The elastic constant C13, maximum zone-centre phonon frequency without LO shift and elastic constant C12 shown for these 13 crystals of space group P-3m1 are calculated values, obtained with MACE-MPA-0 in MACE.

```
crystal       C13 (GPa)  max. phonon at Γ, no LO shift (cm⁻¹)  C12 (GPa)
Sr2CaTe3          22.93                                 188.5         18
SrAu2SnO4         48.49                                 611.5         34
Hg2PbS3           50.24                                 220.5         63
Au2PdSn3          56.81                                 174.0         76
Ag2Au3Pt4Sn3      78.73                                 149.3        112
Mn3Ga2Co6Ge       79.60                                 250.2        115
Ba3Ru2SnO9        88.52                                 631.7         94
HfCrN2            96.77                                 434.4         37
Sr3HfTi2O9       103.19                                 826.7        102
YScMn2O6         115.63                                 699.0        131
Fe3Co6Si2Ge      131.99                                 295.9        169
Hf2GeO6          192.71                                 593.8        158
NbMo2N3          223.35                                 605.2        264
```

Sr2CaTe3 has the lowest elastic constant C12 in the set, 18 GPa, while that of NbMo2N3 is the highest, at 264 GPa. A higher elastic constant C13 generally goes with a higher elastic constant C12 here, although individual crystals may not follow it.

The rule does not hold for every pair. HfCrN2 has a higher elastic constant C13 than Ag2Au3Pt4Sn3 (96.77 GPa against 78.73 GPa), yet a lower elastic constant C12 (37 GPa against 112 GPa). The same holds for Sr3HfTi2O9 compared with Mn3Ga2Co6Ge. Although Sr3HfTi2O9 has a higher elastic constant C13 (103.19 GPa versus 79.60 GPa), its elastic constant C12 of 102 GPa is lower than the value of 115 GPa for Mn3Ga2Co6Ge. Splitting the table helps: the 3 entries that contain strontium average 51 GPa in elastic constant C12, the remaining ones 122 GPa.